Below are the change in volume per atom and distance to the site's neighbours of 7 point defects in crystals that contain selenium. All values were calculated at the rVV10 level with the unnamed code.

| crystal | crystal structure | defect | change in volume (%) | mean distance to neighbours (Å) |
|---|---|---|---|---|
| Ge2SeS | P2_1/m | Sb-doped, cell of 32 atoms | 0.675 | 2.65 |
| Mo2Te3Se | P3m1 | 25% Cl | -0.231 | 2.67 |
| Pt3SnSe4S4 | P2/m | 25% Cl | 3.335 | 2.72 |
| HfSnSe2S2 | P3m1 | As-doped, cell of 24 atoms | 0.003 | 2.77 |
| SnSe2 | CdI2 type | Ag-doped, cell of 27 atoms | -1.613 | 2.82 |
| BiSb5Te6Se3 | Cm | Zn-doped, cell of 30 atoms | -1.090 | 3.01 |
| Bi4Te3Se3 | Cm | Sb-doped, cell of 30 atoms | -0.438 | 3.09 |

Sb-doped Ge2SeS shows the smallest distance to the site's neighbours (2.65 Å), and Sb-doped Bi4Te3Se3 the largest (3.09 Å). The change in volume per atom and the distance to the site's neighbours broadly move in opposite directions. Crystals with a larger change in volume per atom mostly have a smaller distance to the site's neighbours. Compare Sb-doped Bi4Te3Se3 with Ag-doped SnSe2. The change in volume per atom is -0.438 % for Sb-doped Bi4Te3Se3 and -1.613 % for Ag-doped SnSe2, so it is larger for Sb-doped Bi4Te3Se3, yet the distance to the site's neighbours of Sb-doped Bi4Te3Se3, 3.09 Å, is larger than the 2.82 Å of Ag-doped SnSe2. The 3 crystals that contain sulfur have a mean distance to the site's neighbours of 2.71 Å, against 2.90 Å for the others.